Table of formation energy, effective electron mass and mean nearest-neighbour distance: crystals of space group Pm

I used VASP with PBE to calculate the formation energy, effective electron mass and mean nearest-neighbour distance of the 8 crystals of space group Pm in this table.

\begin{tabular}{lrrr}
\hline
crystal & formation energy (eV/atom) & electron mass (mₑ) & mean nearest-neighbour distance (Å) \\
\hline
Mg3Zn5Te8 & -0.57 & 0.1 & 2.696 \\
Mg3Zn4CdS8 & -1.00 & 0.2 & 2.395 \\
Mg2ZnCdS4 & -1.06 & 0.2 & 2.424 \\
Mg3Zn2CdO6 & -1.95 & 0.2 & 2.002 \\
SiGe2SnO8 & -1.80 & 0.2 & 1.882 \\
Li2H2NCl & -0.67 & 0.4 & 1.619 \\
Li8H6BrClO6 & -1.62 & 0.6 & 1.467 \\
MgCdPb2O4 & -1.40 & 0.6 & 2.104 \\
\hline
\end{tabular}

I get the largest mean nearest-neighbour distance for Mg3Zn5Te8, at 2.696 Å, and the smallest mean nearest-neighbour distance for Li8H6BrClO6, at 1.467 Å. As a rule in this table, a larger effective electron mass goes together with a smaller mean nearest-neighbour distance. I note MgCdPb2O4 against SiGe2SnO8 as an exception: the effective electron mass is 0.6 mₑ vs. 0.2 mₑ, so the effective electron mass of MgCdPb2O4 is larger, while its mean nearest-neighbour distance, 2.104 Å, is larger than the 1.882 Å I get for SiGe2SnO8.